**Films with (100) faces: density of states near the Fermi level, maximum atomic spin moment and work function**

For 8 films with (100) faces, the density of states near the Fermi level, maximum atomic spin moment and work function were calculated with PBE in VASP. The values are given below. Relaxation of the structures had been done with PBEsol in advance.

```
crystal          crystal structure                     film  DOS within 0.2 eV of the Fermi level (states/eV per atom)  max. spin moment of an atom (μB)  work function (eV)
CrNi3(100)                  I4/mmm                    6.9 Å                                                       1.26                               2.9               4.660
Co2NiCu(100)                I4/mmm                    3.4 Å                                                       1.13                               1.8               4.676
Fe2Co3NiPt(100)                  –  10 Å, Pt at the surface                                                       0.99                               2.8               5.102
CoCu2(100)                    C2/m                   18.4 Å                                                       0.94                               1.5               4.882
MnGaNi2(100)                     –   8 Å, Mn at the surface                                                       0.74                               3.8               4.448
Fe4Co(100)                       –  11 Å, Fe at the surface                                                       0.69                               2.8               4.147
CoRuSiGe(100)                 P2_1                    9.3 Å                                                       0.60                               0.0               4.431
LiMnAs(100)                 P4/nmm                    7.6 Å                                                       0.50                               2.9               3.268
```

Density of states near the Fermi level: maximum for CrNi3(100) (1.26 states/eV per atom), minimum for LiMnAs(100) (0.50 states/eV per atom). A tendency is seen for the work function to be larger in crystals whose density of states near the Fermi level is higher. Against the tendency, the work function of CrNi3(100) is smaller than that of Fe2Co3NiPt(100) (4.660 eV against 5.102 eV), although CrNi3(100) has the higher density of states near the Fermi level (1.26 states/eV per atom against 0.99 states/eV per atom).